The table lists the Young's modulus and bulk modulus of 9 crystals of space group P3m1, calculated with PET-OMat-S in UPET 0.3.1.

\begin{tabular}{lrr}
\hline
crystal & Young's modulus (GPa) & bulk modulus (GPa) \\
\hline
Mg6TeSeS4 & 45.1 & 47.5 \\
In3P2N & 83.0 & 68.7 \\
Sc2CS & 64.4 & 79.8 \\
Si2Ge3C & 129.2 & 81.9 \\
InCo2Cu & 85.8 & 116.1 \\
Co10NiAg & 199.4 & 171.6 \\
CuAgIr & 173.4 & 174.5 \\
CoNi2W2Si4 & 141.3 & 176.2 \\
HfNbMo2C2 & 235.5 & 213.0 \\
\hline
\end{tabular}

The Young's modulus is usually higher where the bulk modulus is higher. CoNi2W2Si4 runs against this trend: its bulk modulus is higher than that of Co10NiAg (176.2 GPa against 171.6 GPa), yet its Young's modulus is lower (141.3 GPa against 199.4 GPa). Values of bulk modulus range from 47.5 GPa for Mg6TeSeS4 to 213.0 GPa for HfNbMo2C2. Calculations of this kind do not show whether all of these crystals can be made. Some of them exist only on paper.